PBE+SOC calculations in VASP give the Fermi velocity and density of states near the Fermi level of the 6 crystals of four elements listed here. Before these calculations, all structures had been relaxed with PBE. The mean atomic mass is not a calculated result but follows from the formula.

```
crystal   structure  mean atomic mass (u)  mean Fermi velocity (×10⁵ m/s)  DOS within 0.2 eV of the Fermi level (states/eV per atom)
ZrHfCN         P3m1                    74                             5.0                                                      0.321
HfNbCN         P3m1                    74                             4.7                                                      0.172
NbSnPbC        P3m1                   108                             4.2                                                      0.621
HfTiCN         P3m1                    63                             4.0                                                      0.402
HfMoCN         P3m1                    75                             3.8                                                      0.366
NiAgAsBr        R3m                    80                             3.2                                                      0.667
```

The Fermi velocity is highest for ZrHfCN and lowest for NiAgAsBr, at 5.0 ×10⁵ m/s and 3.2 ×10⁵ m/s. The density of states near the Fermi level mostly falls as the Fermi velocity rises: a higher Fermi velocity tends to mean a lower density of states near the Fermi level. Against this tendency, NbSnPbC has a higher Fermi velocity than HfMoCN (4.2 ×10⁵ m/s against 3.8 ×10⁵ m/s) and yet a higher density of states near the Fermi level (0.621 states/eV per atom against 0.366 states/eV per atom). These results say nothing about whether every crystal listed can be made. Some of them exist only on paper.